This table holds calculated values, not measured ones: the ionisation energy, electron affinity and minimum direct gap of 14 films that contain oxygen, obtained with LAK in VASP 6.6.1. The geometries were fixed in advance by a relaxation with PBE, and these calculations used them as they were.

```
crystal         crystal structure                    film  ionisation energy (eV)  electron affinity (eV)  minimum direct gap (eV)
GeO2(100)                  rutile                   6.7 Å                    8.93                     6.1                      3.0
SiGeO4(010)                  Cmmm                   9.3 Å                    7.92                     5.4                      2.6
SnO2(010)                       –  12 Å, O at the surface                    7.67                     6.2                      1.6
TiO2(001)                    Pnma                   9.1 Å                    6.93                     3.9                      3.1
CdSnO3(001)                  Pnma                   8.3 Å                    6.92                     5.8                      1.2
LiAlO2(001)              P4_12_12                   6.3 Å                    6.69                     2.3                      4.4
NbNO(110)                  I4_1md                   7.0 Å                    6.57                     4.4                      2.3
BaSeO4(100)                  Pnma                   9.2 Å                    6.16                     1.8                      4.4
ZrHfO4(010)                P2_1/m                   5.4 Å                    5.88                     2.4                      3.4
LaLuO3(11-20)                P3m1                   3.8 Å                    4.86                     1.6                      3.4
MgSn2O3(010)               P2_1/m                   8.0 Å                    4.83                     3.1                      1.8
Y2Si3N4O3(100)            P-42_1m                   7.6 Å                    4.52                     2.7                      1.9
LuNbO4(001)                  P2_1                  10.7 Å                    4.09                     1.2                      3.0
SrO(001)                rock salt                   7.8 Å                    3.86                     1.2                      2.6
```

LiAlO2(001) and NbNO(110) have nearly the same ionisation energy, 6.69 eV and 6.57 eV, but clearly different electron affinities: 2.3 eV and 4.4 eV. As a tendency, the ionisation energy and the electron affinity rise together in this table.

LiAlO2(001) and MgSn2O3(010) go against this: with 6.69 eV against 4.83 eV, LiAlO2(001) has the higher ionisation energy, while its electron affinity (2.3 eV) is smaller than that of MgSn2O3(010) (3.1 eV). Averaged over the 3 crystals that contain tin, the electron affinity is 5.0 eV, compared with 3.0 eV for the remaining crystals.